We ran mBJ calculations in VASP on 8 crystals of space group P-6m2 that contain oxygen, and what you see in the table are the resulting minimum direct gap and effective electron mass. Just so it's clear, the relaxation of the structures was done earlier, with r2SCAN. Keep in mind that the mean atomic mass comes from the formula, not from the calculations.

```
crystal    minimum direct gap (eV)  mean atomic mass (u)  electron mass (mₑ)
Sc2AlInO6                     4.52                  32.8                0.72
YSc2AlO6                      5.23                  30.2                0.71
SrPt2PbO6                     2.51                  78.1                0.90
Al2CuAgO4                     2.32                  36.2                0.92
Sc2AlGaO6                     5.46                  28.3                0.70
Mg2ZnO3                       4.21                  27.0                0.44
NaZnCO3F                      6.02                  23.9                0.57
La2YAlO6                      5.29                  49.0                0.96
```

Among these crystals, La2YAlO6 has the largest effective electron mass, 0.96 mₑ, while Mg2ZnO3 has the smallest, 0.44 mₑ. There's a tendency here. Where the mean atomic mass is higher, the effective electron mass is usually larger as well. Not every crystal fits, though. SrPt2PbO6 has a mean atomic mass of 78.1 u against 36.2 u for Al2CuAgO4, but its effective electron mass, at 0.90 mₑ, is smaller than the 0.92 mₑ of Al2CuAgO4. For the effective electron mass, the 5 crystals that contain aluminium give a mean of 0.80 mₑ, and all the others a mean of 0.64 mₑ.